**Densities of states at the Fermi level of crystals of two elements**

We have now calculated the densities of states at the Fermi level for 8 crystals of two elements, using r2SCAN in VASP 6.6.1, and the results are collected in the table. All geometries come from an earlier relaxation with PBEsol. The mean atomic mass is not a calculated result. It follows directly from the formula.

```json
[
  {"crystal": "HfSi", "structure": "rock salt", "DOS at the Fermi level (states/eV per atom)": 0.2, "mean atomic mass (u)": 103.29},
  {"crystal": "HfN", "structure": "NiAs type", "DOS at the Fermi level (states/eV per atom)": 0.3, "mean atomic mass (u)": 96.25},
  {"crystal": "CaSi2", "structure": "R-3m", "DOS at the Fermi level (states/eV per atom)": 0.2, "mean atomic mass (u)": 32.08},
  {"crystal": "LuSe", "structure": "zinc blende", "DOS at the Fermi level (states/eV per atom)": 0.5, "mean atomic mass (u)": 126.97},
  {"crystal": "HfSi2", "structure": "Fddd", "DOS at the Fermi level (states/eV per atom)": 0.3, "mean atomic mass (u)": 78.22},
  {"crystal": "Ag5As", "structure": "R32", "DOS at the Fermi level (states/eV per atom)": 0.2, "mean atomic mass (u)": 102.38},
  {"crystal": "TiCu", "structure": "WC type", "DOS at the Fermi level (states/eV per atom)": 1.0, "mean atomic mass (u)": 55.71},
  {"crystal": "Al3In", "structure": "I4/mmm", "DOS at the Fermi level (states/eV per atom)": 0.4, "mean atomic mass (u)": 48.94}
]
```

If we take only the 3 crystals that contain silicon, their mean density of states at the Fermi level is 0.2 states/eV per atom, while the rest of the table averages 0.5 states/eV per atom. Across these crystals, the mean atomic mass does not follow the density of states at the Fermi level in any obvious direction.